Using PET-MAD-S 1.6 in UPET, we calculate the formation energy, lattice parameter a and density for each of 7 crystals of space group P3m1 that contain sulfur. The table shows the values.

```
crystal	formation energy (eV/atom)	a (Å)	density (g/cm³)
Zn5CdTe5S	-0.60	4.27	5.5
HgPb2SeS2	-0.49	4.18	8.2
CdPb2SeS2	-0.69	4.14	7.3
Mg5Cd3S8	-1.36	4.06	3.1
ZnPb2SeS2	-0.63	4.04	7.1
Zn2CdSeS2	-0.89	3.98	4.7
ZnBeS2	-1.09	3.62	3.4
```

Of all entries, Zn5CdTe5S shows the largest lattice parameter a (4.27 Å) and ZnBeS2 the smallest lattice parameter a (3.62 Å). Crystals with a larger lattice parameter a mostly have a higher formation energy as well.

The tendency does not hold for Mg5Cd3S8 and Zn2CdSeS2. Although Mg5Cd3S8 has the larger lattice parameter a of the two, 4.06 Å against 3.98 Å, its formation energy of -1.36 eV/atom is lower than the -0.89 eV/atom of Zn2CdSeS2. Mg5Cd3S8 and ZnPb2SeS2 have nearly the same lattice parameter a (4.06 Å and 4.04 Å), but clearly different values of formation energy: -1.36 eV/atom and -0.63 eV/atom.